This table contains 15 crystals of three elements together with their minimum optical phonon frequency and Debye temperature. None of the values were taken from elsewhere, since I calculated all of them with PBEsol in VASP 6.6.1.

| crystal | structure | min. optical phonon at Γ (cm⁻¹) | elastic Debye temperature (K) |
|---|---|---|---|
| TaNb2Ru3 | P4/mmm | -73.76 | 320 |
| Zn4Te3Se | P3m1 | 34.75 | 231 |
| AuPdSn8 | C222 | 38.91 | 188 |
| K2AuAs | Cmcm | 43.64 | 160 |
| TaNbTe8 | P422 | 49.27 | 182 |
| Cd2GeO4 | I-42d | 58.91 | 244 |
| ZrTiN | Pmn2_1 | 60.43 | 570 |
| SrSn2As2 | R-3m | 64.37 | 255 |
| SrRu2P2 | I4/mmm | 100.78 | 381 |
| Sc4InN5 | C2/m | 127.56 | 754 |
| ZnNi3C | Pm-3m | 148.42 | 443 |
| NbW2Si6 | C222 | 148.73 | 602 |
| LiOsO3 | R3c | 173.14 | 504 |
| CoPtSi | half-Heusler | 231.84 | 367 |
| Li2NiH4 | I4/mmm | 249.97 | 449 |

The Debye temperature ranges from 160 K for K2AuAs to 754 K for Sc4InN5. In general I found that a higher minimum optical phonon frequency goes together with a higher Debye temperature, but not in every case. I noticed at least one case that does not fit. With 231.84 cm⁻¹, the minimum optical phonon frequency of CoPtSi is higher than the 60.43 cm⁻¹ of ZrTiN, but the Debye temperature of CoPtSi is lower, at 367 K against 570 K.

Some frequencies in the table are negative. These are imaginary frequencies, and they show that the structure is not stable as it is.